For 8 point defects in crystals that contain arsenic, we calculated the maximum shift of a host atom and defect formation energy with PET-OMAD-S, using UPET, and collect the results in the following table.

```
crystal	crystal structure	defect	max. shift of a host atom (Å)	defect formation energy (eV)
TiAs	P6_3/mmc	Ti vacancy, cell of 31 atoms	0.136	0.493
Al6GaSb2As5	R3m	Cu interstitial, cell of 43 atoms	0.127	0.948
Al3In3Sb5As	Pm	In-on-Sb antisite (site 2 of 5), cell of 24 atoms	0.097	1.404
GaAlAs2	Cm	As-on-Ga antisite (site 3 of 3), cell of 24 atoms	0.138	1.855
CaAlAs	P3m1	As vacancy, cell of 26 atoms	1.296	2.256
Mg4ZnCdAs4	P1	Zn-on-As antisite (next to 1 Cd and 6 Mg), cell of 30 atoms	0.610	2.377
Al2Ga2AsN3	Pm	Al vacancy (3-fold site), cell of 31 atoms	0.641	2.696
CuAsS	Pnma	Ar interstitial, cell of 25 atoms	1.956	3.044
```

At the two ends of the range in maximum shift of a host atom are the Ar interstitial in CuAsS, with 1.956 Å, and the In-on-Sb antisite in Al3In3Sb5As, with 0.097 Å. Looking down the table, one sees that the defect formation energy mostly follows the maximum shift of a host atom: crystals with a larger maximum shift of a host atom usually have a higher defect formation energy. The Ti vacancy in TiAs is an exception to this trend: its maximum shift of a host atom is larger than that of the In-on-Sb antisite in Al3In3Sb5As (0.136 Å against 0.097 Å), yet its defect formation energy is lower (0.493 eV against 1.404 eV). Although the maximum shift of a host atom of the Ti vacancy in TiAs (0.136 Å) is close to that of the As-on-Ga antisite in GaAlAs2 (0.138 Å), the two differ clearly in defect formation energy, with 0.493 eV and 1.855 eV.

The defects are neutral, and their energies refer to atoms exchanged with the pure elements.